Computed ionisation energy and electron affinity across films with (100) faces

Runs with PBE+D3(BJ) in CP2K give the ionisation energy and electron affinity of 13 films with (100) faces shown below. All structures were relaxed with PBE before these calculations.

```json
[
  {"crystal": "BaCdSbF(100)", "crystal structure": "P4/nmm", "film": "9.3 Å", "ionisation energy (eV)": 3.15, "electron affinity (eV)": 2.346},
  {"crystal": "Na2Ag2TeO(100)", "crystal structure": "Cmm2", "film": "16.3 Å", "ionisation energy (eV)": 4.24, "electron affinity (eV)": 2.667},
  {"crystal": "AlIn4P5(100)", "crystal structure": "I-4", "film": "18.5 Å", "ionisation energy (eV)": 4.39, "electron affinity (eV)": 3.377},
  {"crystal": "Na4AgCl5(100)", "crystal structure": "Immm", "film": "6.0 Å", "ionisation energy (eV)": 4.98, "electron affinity (eV)": 3.510},
  {"crystal": "Zn5TeSe2S2(100)", "crystal structure": "I-4m2", "film": "6.1 Å", "ionisation energy (eV)": 5.22, "electron affinity (eV)": 3.749},
  {"crystal": "Al2GaAsN2(100)", "crystal structure": "P2_1", "film": "10.3 Å", "ionisation energy (eV)": 5.33, "electron affinity (eV)": 3.828},
  {"crystal": "Al2In3Sb3As2(100)", "crystal structure": "Imm2", "film": "8.9 Å", "ionisation energy (eV)": 4.73, "electron affinity (eV)": 3.991},
  {"crystal": "AlGa2SbAs2(100)", "crystal structure": "I-4m2", "film": "6.3 Å", "ionisation energy (eV)": 4.79, "electron affinity (eV)": 4.732},
  {"crystal": "GaInN2(100)", "crystal structure": "Pmn2_1", "film": "5.1 Å", "ionisation energy (eV)": 5.33, "electron affinity (eV)": 4.769},
  {"crystal": "Ag2IBr(100)", "crystal structure": "P4/nmm", "film": "6.4 Å", "ionisation energy (eV)": 5.34, "electron affinity (eV)": 4.847},
  {"crystal": "Al2InAs2P(100)", "crystal structure": "Imm2", "film": "6.1 Å", "ionisation energy (eV)": 5.36, "electron affinity (eV)": 4.906},
  {"crystal": "ZnSnN2(100)", "crystal structure": "Pca2_1", "film": "11.8 Å", "ionisation energy (eV)": 5.07, "electron affinity (eV)": 5.009},
  {"crystal": "SnSiO4(100)", "crystal structure": "P2_1", "film": "4.6 Å", "ionisation energy (eV)": 7.98, "electron affinity (eV)": 5.193}
]
```

At the top in electron affinity stands SnSiO4(100) with 5.193 eV, at the bottom BaCdSbF(100) with 2.346 eV. A higher ionisation energy mostly goes with a larger electron affinity.

Compare Zn5TeSe2S2(100) with AlGa2SbAs2(100): the ionisation energy of Zn5TeSe2S2(100) is higher at 5.22 eV (against 4.79 eV), but its electron affinity of 3.749 eV is smaller than the 4.732 eV of AlGa2SbAs2(100). The ionisation energy hardly separates Na4AgCl5(100) (4.98 eV) from ZnSnN2(100) (5.07 eV), yet the electron affinity does: 3.510 eV for the first, 5.009 eV for the second.